The data set covers 14 crystals of space group Pm that contain carbon. For each of them the table gives the lattice parameter b and formation energy, calculated with PET-OMAD-S in UPET 0.3.1.

```
crystal,b (Å),formation energy (eV/atom)
TiNb2CN2,2.8618,-1.0034
TiTa2CN2,2.8727,-1.0317
TaNb2CN2,2.8987,-0.9645
Ta4Ge3C,2.9131,0.1218
Si3Ge2SnC2,3.0369,0.1864
Ti4Ta2NbMoC8,3.0788,-0.7442
TaSiC2,3.2097,0.0619
HfSiC2,3.2664,-0.1515
Si3GeSnC3,3.3012,0.2729
Si3C,3.3699,0.2403
Si9GeC2,3.5465,0.1393
Si3Ge4C,3.7002,0.2543
Si12Ge3C,3.7695,0.0986
Ge3Sn4C,4.0604,0.3707
```

I see a tendency for crystals with a higher formation energy to have a larger lattice parameter b too, with some exceptions. Si3GeSnC3 has a higher formation energy than Si12Ge3C (0.2729 eV/atom against 0.0986 eV/atom), yet its lattice parameter b is smaller (3.3012 Å against 3.7695 Å). The lattice parameter b ranges from 2.8618 Å for TiNb2CN2 up to 4.0604 Å for Ge3Sn4C.